Maximum gap near the Fermi level, change in volume per atom and distance to the site's neighbours in point defects in crystals that contain barium

Using HSE06 as implemented in the unnamed plane-wave code, the maximum gap near the Fermi level, change in volume per atom and distance to the site's neighbours were computed for 11 point defects in crystals that contain barium. The table summarizes these values.

| crystal | crystal structure | defect | max. gap near the Fermi level (eV) | change in volume (%) | mean distance to neighbours (Å) |
|---|---|---|---|---|---|
| BaO | NiAs type | As-doped, cell of 48 atoms | 1.341 | 3.6 | 3.0753 |
| BaScCuSe3 | Cmcm | Cl-doped, cell of 36 atoms | 1.567 | 0.1 | 2.8034 |
| BaMoO4 | I4_1/a | 12.5% Sr | 5.679 | −1.5 | 2.6918 |
| BaZrO3 | cubic perovskite | 16.7% P | 1.409 | 11.7 | 2.6124 |
| BaSi2 | Pnma | 3.12% F | 0.785 | −0.5 | 2.5818 |
| BaBBiS4 | P-1 | In-doped, cell of 42 atoms | 2.520 | 2.9 | 2.4442 |
| BaMgF4 | Cmc2_1 | 6.25% Cl | 7.807 | 6.2 | 2.3632 |
| BaYCuS3 | Cmcm | Zn-doped, cell of 36 atoms | 2.107 | 0.5 | 2.3445 |
| BaSnO3 | cubic perovskite | 4.17% S | 1.803 | 3.3 | 2.3110 |
| BaBiO3 | C2/m | 12.5% As | 0.970 | −2.5 | 1.8865 |
| BaGeB2O6 | R-3 | 7.14% Al | 5.995 | 1.0 | 1.7734 |

In this set, BaZrO3 with 16.7% P stands at the top in change in volume per atom, with 11.7 %, and BaBiO3 with 12.5% As at the bottom, with −2.5 %. The maximum gap near the Fermi level does not follow the change in volume per atom in any evident way here.